For 8 crystals of space group F-43m, the Poisson's ratio, bulk modulus and elastic constant C11 were calculated in UPET 0.3.1 at the PET-OMAD-S level and are listed in the table. The mean atomic mass is not a calculated result. It follows from the formula.

```
crystal,Poisson's ratio,mean atomic mass (u),bulk modulus (GPa),C11 (GPa)
Li2InPd,0.37,59,65.07,73.52
Li2InRh,0.35,58,78.66,92.00
Li2GaRh,0.32,47,89.42,112.35
Li2AlRh,0.30,36,84.64,112.76
HfAl2Ru,0.41,83,151.80,158.09
TiAlAgRu,0.41,71,165.92,179.73
TaAlAgRu,0.44,104,189.33,194.11
TiAlWMo,0.42,89,191.98,203.27
```

Sorting by bulk modulus roughly sorts by elastic constant C11 too: a higher bulk modulus mostly goes with a higher elastic constant C11. Li2GaRh and Li2AlRh break the pattern. Li2GaRh has the higher bulk modulus, 89.42 GPa to 84.64 GPa, but its elastic constant C11 is lower, 112.35 GPa to 112.76 GPa. Crystals that contain lithium (4 of them) average 79.45 GPa in bulk modulus, compared with 174.76 GPa for the remaining entries. Down the group, the bulk modulus goes up at some steps and down at others (Li2AlRh 84.64 GPa, Li2GaRh 89.42 GPa, Li2InRh 78.66 GPa).